The table below lists defect formation energy and maximum atomic spin moment for 8 oxygen vacancies, all calculated with rev-vdW-DF2 in VASP.

```
crystal    crystal structure                                                                  defect  defect formation energy (eV)  max. spin moment of an atom (μB)
MnH2O2                  C2/m                                             O vacancy, cell of 29 atoms                          3.52                               4.5
CrClO                   Pmmn                                             O vacancy, cell of 23 atoms                          4.98                               2.9
AgNO2                   Imm2                                             O vacancy, cell of 31 atoms                          2.50                               0.7
NiH2O2                 P-3m1  O vacancy, +0.75% biaxial strain in the (0001) plane, cell of 44 atoms                          3.40                               1.6
NiSnCl2O2               Pmm2                               O vacancy (site 2 of 2), cell of 23 atoms                          3.49                               1.5
AlCoBi2O6               Pmm2                              O vacancy (next to 2 Al), cell of 29 atoms                          2.76                               2.6
CrBrO                   Pmmn                                             O vacancy, cell of 23 atoms                          4.94                               2.9
NiPO3                   C2/m                               O vacancy (site 2 of 2), cell of 29 atoms                          2.11                               1.5
```

Crystals with a higher defect formation energy mostly have a larger maximum atomic spin moment as well, though not in every case. The O vacancy in NiSnCl2O2 goes against this: its defect formation energy is higher than that of the O vacancy in AlCoBi2O6 (3.49 eV against 2.76 eV), yet its maximum atomic spin moment is smaller, 1.5 μB against 2.6 μB. The O vacancy in MnH2O2 has the largest maximum atomic spin moment here (4.5 μB), and the O vacancy in AgNO2 the smallest (0.7 μB). With defect formation energy values of 3.52 eV and 3.49 eV, the O vacancy in MnH2O2 and the O vacancy in NiSnCl2O2 are nearly matched, whereas their maximum atomic spin moment comes out at 4.5 μB and 1.5 μB. For the 3 entries that contain nickel, the mean maximum atomic spin moment comes to 1.5 μB. The remaining crystals average 2.7 μB. Each defect is neutral, and the energies assume atoms are exchanged with the pure elements.